Calculated substitution energy, change in volume per atom and distance to the site's neighbours of niobium-doped crystals

Below are 11 niobium-doped crystals. For each, substitution energy, change in volume per atom and distance to the site's neighbours were calculated with r2SCAN, using the unnamed code.

\begin{tabular}{lrrrrr}
\hline
crystal & crystal structure & defect & substitution energy (eV) & change in volume (\%) & mean distance to neighbours (Å) \\
\hline
TaWMo & I4mm & Nb-doped, cell of 27 atoms & 0.2 & 0.1 & 2.9682 \\
TiVGe4 & F222 & Nb-doped, cell of 36 atoms & -0.6 & 1.0 & 2.7886 \\
TiSi & Cmmm & Nb-doped, cell of 32 atoms & 0.4 & 0.7 & 2.7735 \\
V3Si & Pm-3n & Nb-doped, cell of 32 atoms & 0.4 & 1.2 & 2.7716 \\
TiAlCu2 & Heusler & Nb-doped, cell of 32 atoms & 0.9 & 0.5 & 2.6416 \\
W2Si3Ge & Cmmm & Nb-doped, cell of 24 atoms & -0.5 & 1.0 & 2.6351 \\
WMoSi4 & P2 & Nb-doped, cell of 36 atoms & -0.9 & 0.7 & 2.6337 \\
WSi4C5 & R3m & Nb-doped, cell of 40 atoms & -1.0 & 0.7 & 2.1445 \\
MnSnO3 & R-3 & Nb-doped, cell of 40 atoms & -2.2 & -0.1 & 2.0620 \\
VO2 & Pnma & Nb-doped, cell of 24 atoms & -1.0 & 3.1 & 1.9966 \\
InN & wurtzite & Nb-doped, cell of 36 atoms & -1.4 & 0.6 & 1.9714 \\
\hline
\end{tabular}

A larger distance to the site's neighbours mostly goes with a higher substitution energy. Compare Nb-doped TaWMo and Nb-doped TiAlCu2. For Nb-doped TaWMo, the distance to the site's neighbours is 2.9682 Å, for Nb-doped TiAlCu2 it is 2.6416 Å. So the distance to the site's neighbours of Nb-doped TaWMo is larger. But the substitution energy of Nb-doped TaWMo, 0.2 eV, is lower than that of Nb-doped TiAlCu2, 0.9 eV. Nb-doped TaWMo has the largest distance to the site's neighbours in the table, 2.9682 Å. The smallest distance to the site's neighbours belongs to Nb-doped InN, with 1.9714 Å. Conditions: neutral defects, with atoms exchanged with the pure elements.